For 18 crystals of space group R-3m that contain fluorine, the table lists maximum atomic spin moments as calculated at the r2SCAN level in VASP. I took the structures from an earlier relaxation at the PBE+U level. The mean atomic mass needs no calculation. I derived it from the formula of each crystal.

| crystal | max. spin moment of an atom (μB) | mean atomic mass (u) |
|---|---|---|
| K2ZrNi3F12 | 1.76 | 31.86 |
| Cs4SrFe3F12 | 3.70 | 50.74 |
| Cs4BaFe3F12 | 3.70 | 53.22 |
| K4MnZn3F12 | 4.61 | 31.77 |
| Cs2V3AgF12 | 1.90 | 41.92 |
| CsRb2Ni3F9 | 1.74 | 43.39 |
| Cs2ZrNi3F12 | 1.77 | 42.28 |
| Rb2LiV3F12 | 1.87 | 31.04 |
| Cs4Mn3CdF12 | 4.60 | 51.84 |
| Cs4SrNi3F12 | 1.76 | 51.17 |
| MnCu5F8 | 4.61 | 37.48 |
| Cs2Ni3AgF12 | 1.45 | 43.21 |
| Cs4Mn3ZnF12 | 4.61 | 49.49 |
| K2ZrFe3F12 | 3.70 | 31.39 |
| Cs2NaCr3F12 | 2.86 | 37.38 |
| Cs4Mn3NiF12 | 4.61 | 49.16 |
| K2CaCo2F8 | 2.70 | 29.86 |
| Cs3Mn2NiF9 | 4.60 | 49.22 |

Although the maximum atomic spin moment of MnCu5F8 (4.61 μB) is close to that of Cs3Mn2NiF9 (4.60 μB), their values of mean atomic mass, 37.48 u and 49.22 u, are well separated. For these crystals, maximum atomic spin moment and mean atomic mass appear unrelated. Among the 6 entries that contain manganese, the maximum atomic spin moment averages 4.61 μB. The remaining crystals average 2.41 μB.